### Maximum shift of a host atom, outward shift of the neighbours and defect formation energy of point defects in crystals that contain antimony

The table below lists the maximum shift of a host atom, outward shift of the neighbours and defect formation energy of 12 point defects in crystals that contain antimony, as calculated with MACE-MPA-0+D3(BJ) in MACE 0.3.16.

\begin{tabular}{lrrrrr}
\hline
crystal & crystal structure & defect & max. shift of a host atom (Å) & mean outward shift of neighbours (Å) & defect formation energy (eV) \\
\hline
Li2NbSbO6 & R3 & Nb vacancy, cell of 39 atoms & 0.24 & 0.12 & 16.253 \\
Al4SbAs3 & P-43m & Sb vacancy, cell of 31 atoms & 0.57 & -0.57 & 2.500 \\
Bi2Sb2Te3S3 & R3m & Sb vacancy (site 2 of 2), cell of 29 atoms & 0.15 & 0.03 & 1.401 \\
Sb2TeSe2 & R3m & Te vacancy, +3\% biaxial strain in the (0001) plane, cell of 34 atoms & 0.27 & 0.02 & 1.360 \\
Ga5Sb2As2P & R3m & As-on-Ga antisite (site 3 of 5), cell of 30 atoms & 0.10 & 0.07 & 1.206 \\
BiSb3Te6 & Pm & Sb vacancy (site 3 of 3), cell of 29 atoms & 0.24 & -0.09 & 1.034 \\
Ga2In3Sb2As3 & R3m & In-on-Sb antisite (next to 4 In), cell of 30 atoms & 0.12 & -0.05 & 0.939 \\
Sb2Te2Se & P1 & Te-on-Sb antisite (site 1 of 4), cell of 30 atoms & 0.07 & 0.03 & 0.713 \\
AlGa2In5Sb8 & Amm2 & Ga-on-Sb antisite (next to 2 Ga and 2 In), cell of 32 atoms & 0.24 & -0.17 & 0.703 \\
BiSbTe2Se & R3m & Sb-on-Bi antisite, +2.4\% biaxial strain in the (0001) plane, cell of 35 atoms & 0.09 & -0.05 & 0.326 \\
GeSb2Te2Se2 & – & Te-on-Se antisite (3-fold site), sheet, cell of 28 atoms & 0.06 & 0.04 & 0.238 \\
Bi2Sb2Te3Se3 & C2/m & Bi-on-Sb antisite, cell of 30 atoms & 0.11 & 0.06 & -0.273 \\
\hline
\end{tabular}

A larger maximum shift of a host atom is usually accompanied by a higher defect formation energy in this table. Not every crystal fits. The Ga-on-Sb antisite in AlGa2In5Sb8 has a larger maximum shift of a host atom than the As-on-Ga antisite in Ga5Sb2As2P (0.24 Å against 0.10 Å), but a lower defect formation energy (0.703 eV against 1.206 eV). Similarly, whereas the Bi-on-Sb antisite in Bi2Sb2Te3Se3 has a larger maximum shift of a host atom than the Te-on-Sb antisite in Sb2Te2Se (0.11 Å and 0.07 Å respectively), the defect formation energy of the Bi-on-Sb antisite in Bi2Sb2Te3Se3 is lower than that of the Te-on-Sb antisite in Sb2Te2Se, with values of -0.273 eV and 0.713 eV.